We ran PBEsol in Quantum ESPRESSO 7.5 on 15 crystals that contain zirconium. What came out is the bulk modulus and volume per atom you see in the table.

| crystal | structure | bulk modulus (GPa) | volume per atom (Å³) |
|---|---|---|---|
| ZrNb3C4 | Pm-3m | 299 | 11.368 |
| ZrTi2NbN4 | P4mm | 292 | 10.294 |
| Zr3TiN4 | Pm-3m | 272 | 11.268 |
| Zr3NbC4 | Pm-3m | 257 | 12.225 |
| ZrTiC2 | P4/mmm | 244 | 11.406 |
| ZrOs | CsCl type | 226 | 17.123 |
| ScZrCo4Si4 | Cmmm | 187 | 13.175 |
| ZrRh | CsCl type | 181 | 17.211 |
| ZrPN3 | Amm2 | 170 | 14.504 |
| ZrAlNi2 | Heusler | 167 | 13.864 |
| ZrIrSb | half-Heusler | 165 | 20.737 |
| ZrSi | Cmcm | 152 | 17.219 |
| ZrV2 | cubic Laves | 151 | 15.909 |
| ZrZnAg2 | Heusler | 126 | 17.173 |
| ZrZn | CsCl type | 120 | 17.774 |

For the bulk modulus, the two ends are ZrNb3C4 at 299 GPa and ZrZn at 120 GPa. Now compare the volume per atom with the bulk modulus. A larger volume per atom mostly comes with a lower bulk modulus. But look at ZrOs and ZrAlNi2. ZrOs has the larger volume per atom, 17.123 Å³ against 13.864 Å³. Yet its bulk modulus is higher: 226 GPa against 167 GPa. Another exception is ZrRh and ZrV2. Of the two, ZrRh has the larger volume per atom, 17.211 Å³ to 15.909 Å³. Yet the bulk modulus of ZrRh is higher, 181 GPa to 151 GPa. Average the bulk modulus over the 3 crystals that contain niobium. You get 283 GPa. Over the rest, 180 GPa. ZrOs and ZrSi have nearly equal volumes per atom, 17.123 Å³ and 17.219 Å³. Their bulk moduli differ clearly, 226 GPa and 152 GPa.